# Calculated maximum zone-centre phonon frequency without LO shift, volume per atom and minimum optical phonon frequency for crystals that contain germanium

The values in the following table are the maximum zone-centre phonon frequency without LO shift, volume per atom and minimum optical phonon frequency of 15 crystals that contain germanium. I obtained them from PET-MAD-S 1.6 calculations carried out in UPET.

| crystal | structure | max. phonon at Γ, no LO shift (cm⁻¹) | volume per atom (Å³) | min. optical phonon at Γ (cm⁻¹) |
|---|---|---|---|---|
| GeBi2Te2Se2 | Imm2 | 215.30 | 31.912 | -84.73 |
| Si2Ge3Pb5 | Cm | 341.54 | 31.281 | 34.04 |
| GeSn4Te4Se | I4mm | 141.85 | 30.714 | -91.83 |
| GeSnSb4Se8 | Cm | 215.97 | 29.100 | -115.45 |
| Si2GeSn2 | R3m | 379.29 | 26.456 | 36.73 |
| Ga5GePb2 | P3m1 | 285.84 | 24.914 | 24.41 |
| ZnGeSbP | Pmm2 | 335.57 | 24.001 | 74.42 |
| Hf2Si3Ge5 | R3m | 393.77 | 23.862 | -29.79 |
| Si5Ge3 | P3m1 | 484.60 | 21.075 | 68.20 |
| TaSi3Ge2C2 | Cmm2 | 782.49 | 15.661 | -69.00 |
| RuSiGe | P4/nmm | 416.84 | 15.126 | 102.58 |
| MgGeSn2N4 | I-4 | 682.32 | 14.205 | 66.97 |
| Si5GeC4 | R3m | 884.39 | 12.645 | 47.13 |
| Al3GeB5 | Amm2 | 942.71 | 9.953 | 79.17 |
| SiGe2SnO8 | P2/m | 872.37 | 9.591 | 149.88 |

- Where one crystal has a higher maximum zone-centre phonon frequency without LO shift than another, its volume per atom is usually smaller.
- Si2Ge3Pb5 has a higher maximum zone-centre phonon frequency without LO shift than GeSnSb4Se8 (341.54 cm⁻¹ against 215.97 cm⁻¹), yet its volume per atom is larger: 31.281 Å³ against 29.100 Å³.
- Likewise, Si2GeSn2 runs against the tendency when set beside ZnGeSbP: its maximum zone-centre phonon frequency without LO shift is higher (379.29 cm⁻¹ against 335.57 cm⁻¹), while its volume per atom is larger (26.456 Å³ against 24.001 Å³).
- A mean volume per atom of 30.575 Å³ for the 3 crystals that contain selenium stands against a mean of 19.064 Å³ for all others.
- The largest volume per atom in the table belongs to GeBi2Te2Se2 (31.912 Å³), the smallest to SiGe2SnO8 (9.591 Å³).

A negative entry in the phonon table is not a true negative frequency but an imaginary one, and it tells me that the structure cannot be stable in this form.